Point defects in crystals that contain aluminium: distance to the site's neighbours, maximum gap near the Fermi level and change in volume per atom

For 7 point defects in crystals that contain aluminium I have computed the distance to the site's neighbours, maximum gap near the Fermi level and change in volume per atom with SG4, using VASP. The results are collected in the table below.

| crystal | crystal structure | defect | mean distance to neighbours (Å) | max. gap near the Fermi level (eV) | change in volume (%) |
|---|---|---|---|---|---|
| Al4Bi2O9 | Pbam | Se-doped, cell of 30 atoms | 2.478 | 1.886 | 5.27 |
| AlN | wurtzite | Br-doped, cell of 72 atoms | 2.450 | 3.666 | 2.79 |
| Mg2AlAgS4 | I-42m | Zn-doped, cell of 40 atoms | 2.336 | 2.314 | -0.79 |
| Al2O3 | R-3c | Co-doped, cell of 70 atoms | 1.919 | 2.811 | -0.04 |
| MgAl2O4 | Cmcm | 2.5% S | 2.199 | 4.412 | 2.66 |
| BaLaAlS4 | P2_1/m | Sc-doped, cell of 28 atoms | 2.665 | 1.568 | -1.54 |
| Al6InSb7 | R3m | Ga-doped, cell of 56 atoms | 2.632 | 0.841 | -0.70 |

The maximum gap near the Fermi level ranges from 0.841 eV for Ga-doped Al6InSb7 to 4.412 eV for MgAl2O4 with 2.5% S. I find that maximum gap near the Fermi level and distance to the site's neighbours tend to move in opposite directions: where the maximum gap near the Fermi level is larger, the distance to the site's neighbours is usually smaller. A counterexample: Br-doped AlN (maximum gap near the Fermi level 3.666 eV, distance to the site's neighbours 2.450 Å) and Zn-doped Mg2AlAgS4 (maximum gap near the Fermi level 2.314 eV, distance to the site's neighbours 2.336 Å). The maximum gap near the Fermi level of Br-doped AlN is larger, yet its distance to the site's neighbours is larger.